## Computed shear modulus, maximum zone-centre phonon frequency without LO shift and transverse speed of sound of crystals of space group Cmmm that contain oxygen

Calculated values of shear modulus, maximum zone-centre phonon frequency without LO shift and transverse speed of sound follow for 8 crystals of space group Cmmm that contain oxygen. Method: MACE-MPA-0. Program: MACE 0.3.16.

| crystal | shear modulus (GPa) | max. phonon at Γ, no LO shift (cm⁻¹) | transverse speed of sound (km/s) |
|---|---|---|---|
| La3TiAl2O9 | 106.4 | 690.86 | 4.09 |
| GeSnO4 | 103.2 | 732.90 | 4.03 |
| ZrHf2NbO8 | 84.4 | 660.56 | 3.42 |
| LuNbO4 | 77.8 | 755.21 | 3.33 |
| Hf3WO8 | 73.6 | 708.71 | 2.83 |
| Ta2NbRuO8 | 66.3 | 633.32 | 2.88 |
| NaLiBi2O6 | 45.0 | 597.70 | 2.62 |
| NbOsO4 | 40.8 | 598.57 | 2.22 |

The trend is positive. Crystals whose shear modulus is higher usually show a higher maximum zone-centre phonon frequency without LO shift. An exception: La3TiAl2O9 has a higher shear modulus than LuNbO4 (106.4 GPa, 77.8 GPa), but a lower maximum zone-centre phonon frequency without LO shift (690.86 cm⁻¹, 755.21 cm⁻¹). LuNbO4 has the highest maximum zone-centre phonon frequency without LO shift in the table, at 755.21 cm⁻¹. NaLiBi2O6 has the lowest, at 597.70 cm⁻¹.